This table gives calculated transverse speed of sound, Young's modulus and bulk modulus for 14 crystals that contain arsenic. The calculations used PET-OMat-S and were run in UPET.

```
crystal               transverse speed of sound (km/s)  Young's modulus (GPa)  bulk modulus (GPa)
Sc4AsP3 (Pm-3m)                                    3.9                  142.7                  93
ScAlAs2 (P4/mmm)                                   3.0                  108.6                  80
Al2Ga2SbAs2P (P2)                                  3.0                   92.7                  61
Be2GeSnAs4 (I-4)                                   2.9                  103.4                  63
Al3Sb2As (P3m1)                                    2.8                   76.1                  53
In5AsP3N (Imm2)                                    2.5                   82.6                  63
In3AsP2 (C222_1)                                   2.5                   74.3                  54
AlNi2As (Pmn2_1)                                   2.5                  112.0                 129
MgCdGe2As4 (I-4)                                   2.4                   66.1                  50
Al6Ag2As3PTe4 (Fmm2)                               2.2                   55.6                  54
In4Sb2AsP (Pm)                                     2.1                   59.3                  44
Ga3In4Sb6As (R3m)                                  2.0                   54.7                  40
Cu3AsSe3S (R3m)                                    1.8                   49.0                  66
NiAgAsI (R3m)                                      1.4                   36.9                  56
```

As a rule, though with some exceptions, the Young's modulus is higher for crystals whose transverse speed of sound is higher. Compared with AlNi2As, Al2Ga2SbAs2P has a higher transverse speed of sound (3.0 km/s versus 2.5 km/s) but a lower Young's modulus (92.7 GPa versus 112.0 GPa), contrary to the general pattern.